This table lists 10 crystals that contain cadmium with their band gap, volume per atom and density. All values were calculated with PBE in the unnamed code. Densities here are usually slightly too low, because PBE gives volumes slightly larger than measured.

| crystal | structure | band gap (eV) | volume per atom (Å³) | density (g/cm³) |
|---|---|---|---|---|
| Zn2CdSe3 | I-4m2 | 0.83 | 25.48 | 5.21 |
| Cd4Te3O | I-42m | 0.00 | 30.04 | 5.86 |
| CdTe | CsCl type | 0.00 | 27.13 | 7.35 |
| CdTe | P6/mmm | 0.00 | 28.45 | 7.00 |
| BeCdO2 | P6_3/mmc | 0.26 | 9.98 | 6.38 |
| K2ZnCdC6N6 | Fm-3m | 3.56 | 23.40 | 1.83 |
| Cd2HgTe3 | P-3m1 | 0.00 | 28.88 | 7.74 |
| ZnCd3Se3S | R3m | 0.70 | 27.12 | 5.14 |
| CdCo3B | Pm-3m | 0.00 | 11.75 | 8.48 |
| BeCdO2 | P4/nmm | 0.72 | 11.14 | 5.72 |

A higher density usually comes with a smaller band gap in this table, with some exceptions. Against this tendency, Zn2CdSe3 has a higher density than ZnCd3Se3S (5.21 g/cm³ against 5.14 g/cm³) but a larger band gap (0.83 eV against 0.70 eV). For the crystals that contain zinc, 3 in number, the mean band gap is 1.70 eV. The rest come to 0.14 eV.